## Computed net spin moment per atom, density of states near the Fermi level and work function of selected films with (10-10) faces

The net spin moment per atom, density of states near the Fermi level and work function of 9 films with (10-10) faces were obtained from PBE calculations performed with the unnamed plane-wave code and are collected in the table.

| crystal | crystal structure | film | net moment per atom (μB) | DOS within 0.2 eV of the Fermi level (states/eV per atom) | work function (eV) |
|---|---|---|---|---|---|
| Ti3SeS2(10-10) | – | 8 Å, Se at the surface | 0.271 | 0.9 | 4.024 |
| Ti3ZnAg2Ge3(10-10) | – | 12 Å, Zn at the surface | 0.084 | 0.7 | 4.063 |
| Co3Mo(10-10) | P6_3/mmc | 8.8 Å | 0.415 | 0.9 | 4.586 |
| CoRh(10-10) | R-3m | 3.8 Å | 1.382 | 1.6 | 4.716 |
| MnPtTe2(10-10) | P-3m1 | 11.1 Å | 1.161 | 0.5 | 4.717 |
| FePt(10-10) | R-3m | 5.5 Å | 1.719 | 1.0 | 4.834 |
| Pd5Ru(10-10) | – | 14 Å, Ru at the surface | 0.551 | 1.9 | 4.839 |
| NiPd5(10-10) | P-3m1 | 9.6 Å | 0.410 | 1.8 | 4.926 |
| Ni(10-10) | hcp | 12.9 Å | 0.668 | 2.0 | 4.938 |

Of all entries, Ni(10-10) has the largest work function and Ti3SeS2(10-10) the smallest, with 4.938 eV and 4.024 eV respectively. A larger work function is, in most cases, accompanied by a higher density of states near the Fermi level. Not every pair fits. For MnPtTe2(10-10) the work function is 4.717 eV and the density of states near the Fermi level is 0.5 states/eV per atom. For Ti3SeS2(10-10) they are 4.024 eV and 0.9 states/eV per atom. The density of states near the Fermi level of MnPtTe2(10-10) is lower, although its work function is larger.